Below are calculated values of Debye temperature, volume per atom and band gap for 10 crystals of two elements. All calculations used r2SCAN+D3(BJ) in VASP 6.6.1.

```json
[
  {"crystal": "LiI", "structure": "wurtzite", "elastic Debye temperature (K)": 133.0, "volume per atom (Å³)": 31.980, "band gap (eV)": 5.1},
  {"crystal": "CdTe", "structure": "zinc blende", "elastic Debye temperature (K)": 159.9, "volume per atom (Å³)": 34.691, "band gap (eV)": 1.2},
  {"crystal": "SrH2", "structure": "fluorite", "elastic Debye temperature (K)": 387.1, "volume per atom (Å³)": 16.507, "band gap (eV)": 1.2},
  {"crystal": "CuBr", "structure": "wurtzite", "elastic Debye temperature (K)": 169.2, "volume per atom (Å³)": 22.171, "band gap (eV)": 1.0},
  {"crystal": "BSb", "structure": "zinc blende", "elastic Debye temperature (K)": 485.4, "volume per atom (Å³)": 17.922, "band gap (eV)": 0.9},
  {"crystal": "TeSe", "structure": "C2", "elastic Debye temperature (K)": 162.0, "volume per atom (Å³)": 30.307, "band gap (eV)": 0.5},
  {"crystal": "PdTe2", "structure": "CdI2 type", "elastic Debye temperature (K)": 214.8, "volume per atom (Å³)": 24.328, "band gap (eV)": 0.0},
  {"crystal": "BiSb7", "structure": "R3m", "elastic Debye temperature (K)": 199.1, "volume per atom (Å³)": 31.414, "band gap (eV)": 0.0},
  {"crystal": "In2Au", "structure": "antifluorite", "elastic Debye temperature (K)": 178.3, "volume per atom (Å³)": 23.228, "band gap (eV)": 0.0},
  {"crystal": "TiS2", "structure": "Pa-3", "elastic Debye temperature (K)": 463.1, "volume per atom (Å³)": 17.720, "band gap (eV)": 0.0}
]
```

The Debye temperature ranges from 133.0 K for LiI to 485.4 K for BSb. Sorting by Debye temperature shows a tendency: a higher Debye temperature is usually paired with a smaller volume per atom.

The tendency does not hold for BSb and SrH2. Although BSb has the higher Debye temperature, 485.4 K against 387.1 K, its volume per atom of 17.922 Å³ is larger than the 16.507 Å³ of SrH2. Likewise, PdTe2 and CuBr do not follow the tendency: although the Debye temperature of PdTe2 (214.8 K) is higher than that of CuBr (169.2 K), the volume per atom of PdTe2 (24.328 Å³) is larger than that of CuBr (22.171 Å³).